# Table of formation energy, Poisson's ratio and bulk modulus for crystals of space group Pmmn

For 6 crystals of space group Pmmn, the formation energy, Poisson's ratio and bulk modulus were calculated with SevenNet-0, using SevenNet, and are collected in the table.

| crystal | formation energy (eV/atom) | Poisson's ratio | bulk modulus (GPa) |
|---|---|---|---|
| BaSrO4 | -1.9078 | 0.271 | 67.67 |
| ScInN2 | -0.8357 | 0.291 | 165.33 |
| WSiGe | -0.2073 | 0.367 | 175.81 |
| Hf2GeSnO8 | -2.5680 | 0.292 | 185.48 |
| NiPd | 0.0627 | 0.386 | 188.32 |
| HfTiN2 | -1.8084 | 0.331 | 289.55 |

Where the formation energy is higher, the Poisson's ratio is usually higher too. Not all crystals follow this pattern. For BaSrO4, the formation energy is -1.9078 eV/atom and thus higher than the -2.5680 eV/atom of Hf2GeSnO8, while the Poisson's ratio of BaSrO4 (0.271) is lower than that of Hf2GeSnO8 (0.292). NiPd shows the highest formation energy of the table and Hf2GeSnO8 the lowest.